# Films with (100) faces compared by surface energy, minimum direct gap, mean nearest-neighbour distance and ionisation energy

We calculated the surface energy, minimum direct gap, mean nearest-neighbour distance and ionisation energy of 8 films with (100) faces with optB88-vdW, running the calculations in CP2K. The table gathers the results.

```
crystal           crystal structure    film  surface energy (J/m²)  minimum direct gap (eV)  mean nearest-neighbour distance (Å)  ionisation energy (eV)
SrS3(100)                      Aea2  16.9 Å                    0.5                      0.9                               2.3368                    4.73
Sc2GeTe2Se2(100)               Imm2   8.5 Å                    0.4                      0.6                               2.6872                    4.91
HfNF(100)                    Pmn2_1   6.6 Å                    1.9                      2.3                               1.9800                    5.11
RbAuI3(100)                    C2/m  11.7 Å                    0.2                      0.6                               2.9039                    5.19
ZrO2(100)                  P4_2/nmc   8.9 Å                    1.8                      3.0                               2.0740                    5.59
TiO2(100)                  I4_1/amd   5.7 Å                    0.9                      2.6                               1.8694                    7.22
HfSnO4(100)                    Cmmm   6.8 Å                    1.0                      1.6                               2.0166                    7.99
NaBF4(100)                     Cmcm   6.8 Å                    0.3                      8.0                               1.5635                    9.74
```

As a rough rule, crystals with a larger minimum direct gap tend to have a smaller mean nearest-neighbour distance. Not every pair follows this rule. ZrO2(100) has a larger minimum direct gap than HfNF(100) (3.0 eV against 2.3 eV), yet its mean nearest-neighbour distance is larger: 2.0740 Å against 1.9800 Å. The largest mean nearest-neighbour distance belongs to RbAuI3(100) (2.9039 Å), the smallest to NaBF4(100) (1.5635 Å).